Calculated lattice parameter a, shear modulus, formation energy and bulk modulus for crystals of space group Pm that contain oxygen

In this example, GPAW 26.7.0 and PBEsol were used to calculate the lattice parameter a, shear modulus, formation energy and bulk modulus for 6 crystals of space group Pm that contain oxygen, and the results are collected in the table below. One caution: a calculation like this cannot show that all of these crystals can be made, and some of them exist only on paper.

```
crystal     a (Å)  shear modulus (GPa)  formation energy (eV/atom)  bulk modulus (GPa)
K2Y2S3O    6.6772                   28                       -2.12               43.04
K2Y2SO3    6.1380                   36                       -2.55               64.07
MgZn2CdO4  5.3423                   33                       -1.63              125.40
CdGeH2O4   4.5739                   61                       -1.34              138.13
Si2GeSnO8  4.3709                  143                       -2.15              250.21
HfSi2GeO8  4.3984                  147                       -2.57              259.41
```

Among these crystals, HfSi2GeO8 has the highest shear modulus (147 GPa). The lowest value, 28 GPa, is found for K2Y2S3O. As a general pattern, the shear modulus tends to be higher where the bulk modulus is higher. Some crystals may not follow it. Not every pair follows it. Compare MgZn2CdO4 and K2Y2SO3: the bulk modulus of MgZn2CdO4 is 125.40 GPa, that of K2Y2SO3 is 64.07 GPa, but for the shear modulus we find 33 GPa for MgZn2CdO4 and 36 GPa for K2Y2SO3, so the shear modulus of MgZn2CdO4 is lower. The 3 crystals that contain germanium have a mean shear modulus of 117 GPa. For the others, the mean is 32 GPa.